This table holds calculated mean nearest-neighbour distance and work function of 18 films with (0001) faces. Method: PBEsol, program: VASP.

| crystal | crystal structure | film | mean nearest-neighbour distance (Å) | work function (eV) |
|---|---|---|---|---|
| Ni3S2(0001) | R32 | 14.0 Å | 2.199 | 5.34 |
| HfCu2P2(0001) | P-3m1 | 18.2 Å | 2.324 | 4.54 |
| Co(0001) | P6_3/mmc | 9.9 Å | 2.400 | 5.08 |
| CoNi3(0001) | P6_3/mmc | 6.0 Å | 2.416 | 5.21 |
| CoNi2(0001) | CdI2 type | 6.0 Å | 2.418 | 4.96 |
| VCrSi4(0001) | – | 8 Å, Cr at the surface | 2.418 | 4.52 |
| Ni3Sn(0001) | P6_3/mmc | 8.4 Å | 2.511 | 4.84 |
| In2Ni2Ag(0001) | – | 11 Å, Ag at the surface | 2.518 | 4.06 |
| Ti11Ta2(0001) | – | 12 Å, Ta at the surface | 2.618 | 3.50 |
| LiAu2Hg(0001) | – | 7 Å, Au at the surface | 2.771 | 4.38 |
| Ti3Ag(0001) | P6_3/mmc | 9.6 Å | 2.798 | 4.33 |
| CdAg3(0001) | P6_3/mmc | 4.8 Å | 2.871 | 4.52 |
| Ag(0001) | P6_3/mmc | 4.7 Å | 2.872 | 4.53 |
| Cd(0001) | hcp | 22.6 Å | 2.941 | 3.92 |
| Mg15Cd2Ag3(0001) | – | 12 Å, Cd at the surface | 3.006 | 3.99 |
| Sc(0001) | hcp | 7.6 Å | 3.105 | 3.52 |
| Mg(0001) | hcp | 15.4 Å | 3.175 | 3.71 |
| Pb(0001) | hcp | 11.9 Å | 3.390 | 3.80 |

A smaller mean nearest-neighbour distance is mostly found in crystals whose work function is larger. Compare Ag(0001) and In2Ni2Ag(0001): the work function is larger for Ag(0001) (4.53 eV, against 4.06 eV), but the mean nearest-neighbour distance is larger (2.872 Å, against 2.518 Å). With almost equal work function (4.54 eV and 4.52 eV), HfCu2P2(0001) and CdAg3(0001) still differ in mean nearest-neighbour distance, at 2.324 Å and 2.871 Å.